**Computed gap between filled and empty levels and substitution energy of molybdenum-doped crystals**

Using the unnamed code with HSE06, we calculated the gap between filled and empty levels and substitution energy of 7 molybdenum-doped crystals. Here are the numbers.

| crystal | crystal structure | defect | gap between filled and empty levels (eV) | substitution energy (eV) |
|---|---|---|---|---|
| SrTiO3 | I4/mcm | Mo-doped, cell of 40 atoms | 0.9 | 4.37 |
| TiO2 | rutile | Mo-doped, cell of 48 atoms | 1.5 | 4.21 |
| MgTe | wurtzite | Mo-doped, cell of 48 atoms | 1.3 | 3.95 |
| YTaO4 | C2/c | Mo-doped, cell of 24 atoms | 2.0 | 3.88 |
| ZnS | wurtzite | Mo-doped, cell of 36 atoms | 1.4 | 3.56 |
| ScV2AgO7 | C2 | Mo-doped, cell of 33 atoms | 1.6 | 2.64 |
| Bi2SeO2 | I4/mmm | Mo-doped, cell of 25 atoms | 0.8 | 0.38 |

Comparing the gap between filled and empty levels with the substitution energy across the table shows no clear pattern. The highest substitution energy in the table belongs to Mo-doped SrTiO3 (4.37 eV), and the lowest to Mo-doped Bi2SeO2 (0.38 eV). The defects are neutral, and their energies are for atoms exchanged with the pure elements.